### Table of calculated ionisation energy, minimum direct gap and electron affinity for films with (001) faces

For 10 films with (001) faces, the ionisation energy, minimum direct gap and electron affinity were calculated with PBEsol using CP2K. The results are collected in the following table. The crystal structures used in these calculations had previously been relaxed with r2SCAN.

| crystal | crystal structure | film | ionisation energy (eV) | minimum direct gap (eV) | electron affinity (eV) |
|---|---|---|---|---|---|
| Hf2N2O(001) | C2/c | 9.6 Å | 2.6 | 1.037 | 1.82 |
| SrZrO3(001) | Pnma | 5.8 Å | 5.3 | 3.379 | 1.96 |
| Li4PH(001) | I4_1/a | 12.1 Å | 3.4 | 1.488 | 2.08 |
| HfO2(001) | P4_2/mnm | 4.8 Å | 4.8 | 2.695 | 2.10 |
| SiGe2(001) | C2/c | 16.2 Å, H-capped | 4.0 | 0.714 | 3.31 |
| YNbO4(001) | P2/c | 5.3 Å | 7.4 | 4.059 | 3.34 |
| BiPO4(001) | Cmcm | 3.6 Å | 7.0 | 3.118 | 3.89 |
| CaMoO4(001) | I4_1/a | 5.7 Å | 7.5 | 3.592 | 3.91 |
| OsS2(001) | Pa-3 | 5.6 Å | 4.7 | 0.676 | 4.07 |
| SiO2(001) | C2/c | 13.7 Å | 6.8 | 1.994 | 4.81 |

At the two ends of the range in minimum direct gap are OsS2(001), with 0.676 eV, and YNbO4(001), with 4.059 eV. In general, the ionisation energy is higher where the minimum direct gap is larger, with some exceptions. The tendency does not hold for Hf2N2O(001) and OsS2(001): with 1.037 eV the minimum direct gap of Hf2N2O(001) is larger than the 0.676 eV of OsS2(001), while the ionisation energy of Hf2N2O(001), 2.6 eV, is lower than that of OsS2(001), 4.7 eV. For the 7 crystals that contain oxygen, the minimum direct gap averages 2.839 eV. The corresponding figure for the other crystals is 0.959 eV.